Calculated mean nearest-neighbour distance, work function and surface energy of films with (110) faces

The table lists 15 films with (110) faces with their mean nearest-neighbour distance, work function and surface energy. All values were calculated with PBEsol in VASP.

```
crystal        crystal structure    film  mean nearest-neighbour distance (Å)  work function (eV)  surface energy (J/m²)
Fe3Ni(110)                 Fm-3m   7.9 Å                               2.3942               4.906                  2.476
TiZn(110)              CsCl type   8.8 Å                               2.6919               4.668                  2.097
MgIn(110)                 P4/mmm   4.6 Å                               3.1392               3.829                  0.688
CePt(110)                   Cmcm   3.6 Å                               2.7086               2.362                  1.353
SiN2(110)                   Pa-3   4.7 Å                               1.5586               5.126                  4.634
Sr(110)                      bcc  13.2 Å                               3.9691               2.543                  0.400
AuSn4(110)                  Ccce   5.7 Å                               2.7650               4.312                  0.482
Ta(110)                      bcc   4.6 Å                               2.6875               4.702                  2.625
Mg2AgPt(110)              P4/mmm   8.8 Å                               2.6932               4.079                  1.146
WSiGe(110)                  I4mm  11.5 Å                               2.5496               4.414                  2.255
LuZnInNi(110)              F-43m   4.6 Å                               2.5982               3.829                  1.205
LuS(110)               rock salt   5.6 Å                               2.6073               3.166                  1.210
SnSe(110)              rock salt  18.9 Å                               2.8652               4.202                  0.427
AlRu(110)              CsCl type   8.4 Å                               2.5641               4.753                  2.525
LiCdAg2(110)             Heusler   9.1 Å                               2.7715               4.049                  0.864
```

Among these crystals, the surface energy is highest for SiN2(110) (4.634 J/m²). It is lowest for Sr(110) (0.400 J/m²). As a rule, a larger mean nearest-neighbour distance comes with a lower surface energy. The trend is clear but not strict. TiZn(110) and LuZnInNi(110) form an exception. The mean nearest-neighbour distance of TiZn(110) is 2.6919 Å, against 2.5982 Å for LuZnInNi(110). The surface energy of TiZn(110) is 2.097 J/m², which is higher than the 1.205 J/m² of LuZnInNi(110). Ta(110) and WSiGe(110) form one more exception. With 2.6875 Å, Ta(110) has a larger mean nearest-neighbour distance than WSiGe(110) with 2.5496 Å. Even so, Ta(110) has a higher surface energy, at 2.625 J/m² against 2.255 J/m².